For 16 crystals that contain oxygen, the table gives the band gaps, as calculated with PBE+D3(BJ) in Quantum ESPRESSO 7.5. Before these calculations, the structures had been relaxed with r2SCAN. The mean atomic mass follows directly from the formula and was not calculated. Some of these crystals exist only on paper, and calculations of this kind do not show which of them can be made.

```
crystal,structure,band gap (eV),mean atomic mass (u)
Bi2O3,P4_2/mcm,0.00,93.2
Na2CO3,P6_3/mmc,3.44,17.7
SbO2,C2/c,2.35,51.3
BaLaAgTeO6,F-43m,0.38,60.8
ZnIn2SnO6,P-6m2,0.00,51.0
Ca2GeO4,Pbam,2.90,31.0
NaBiSO,I4_1md,0.45,70.0
SnSiO4,P2,2.77,35.1
Sb2O3,P4_2/mcm,0.00,58.3
NaNO2,Imm2,2.36,17.2
ZnCO3,R-3c,3.74,25.1
MgCuO2,R3m,0.00,30.0
Ag2CO3,P6_3/mmc,0.73,46.0
NaBiO2,I4_1/amd,0.98,66.0
Ca2PbO4,Pbam,1.61,50.2
NaHSO4,P2_1/c,5.92,17.2
```

Mean band gap: 0.48 eV for the 3 crystals that contain bismuth, 2.02 eV for the rest. In most cases, the crystal with the higher mean atomic mass has the smaller band gap. SbO2 and MgCuO2 go against this. SbO2 has the higher mean atomic mass (51.3 u against 30.0 u), yet its band gap is larger: 2.35 eV against 0.00 eV.